Point defects in crystals that contain germanium: change in volume per atom and distance to the site's neighbours

This table holds 20 point defects in crystals that contain germanium. For each one it gives the change in volume per atom and distance to the site's neighbours, as calculated with r2SCAN in VASP.

```
crystal    crystal structure                      defect  change in volume (%)  mean distance to neighbours (Å)
SiGe2                   P3m1                    12.5% Sb                 5.084                             2.58
SiGe3C4                   Cm                      25% Sb                 3.362                             2.11
Ru4SiGe3                  R3  Bi-doped, cell of 32 atoms                 3.228                             2.63
WMoSi3Ge                P4mm  Sn-doped, cell of 24 atoms                 2.938                             2.75
Ge                  P6_3/mmc  Sb-doped, cell of 32 atoms                 2.611                             2.64
Ge3Sn3N8                  Pm                     12.5% C                 2.462                             2.06
SiGeSn2O8               Imm2                    16.7% Bi                 2.314                             2.15
Ru2SiGe               P4/mmm                      25% As                 1.810                             2.58
RuGe               CsCl type  Au-doped, cell of 32 atoms                 1.735                             2.71
Sc4Ge3                 I-43d  In-doped, cell of 28 atoms                 1.596                             2.96
Pt2SiGe                 Pmma  Sn-doped, cell of 32 atoms                 1.492                             2.65
Ti4Si7Ge                  C2                    8.33% Hf                 1.309                             2.74
SiGeSn2                  R3m                    6.25% Sb                 0.783                             2.68
GeSn5N8                F-43m                       5% Sb                 0.664                             2.02
SiGe3                    R3m  Ga-doped, cell of 28 atoms                 0.128                             2.41
Si5Ge7                  P3m1                       20% P                 0.106                             2.39
Si5Ge6Sn                P3m1  As-doped, cell of 48 atoms                -0.005                             2.46
Si3Ge5                    Cm                     16.7% P                -0.042                             2.42
Si3Ge                   Cmcm                     16.7% P                -1.550                             2.37
Hf5Ge3              P6_3/mcm                      10% Ti                -1.755                             2.76
```

The change in volume per atom ranges from -1.755 % for Hf5Ge3 with 10% Ti to 5.084 % for SiGe2 with 12.5% Sb. The change in volume per atom does not follow the distance to the site's neighbours in any clear way here. Sn-doped WMoSi3Ge and Hf5Ge3 with 10% Ti have nearly the same distance to the site's neighbours: 2.75 Å and 2.76 Å. Their change in volume per atom differs clearly, 2.938 % against -1.755 %.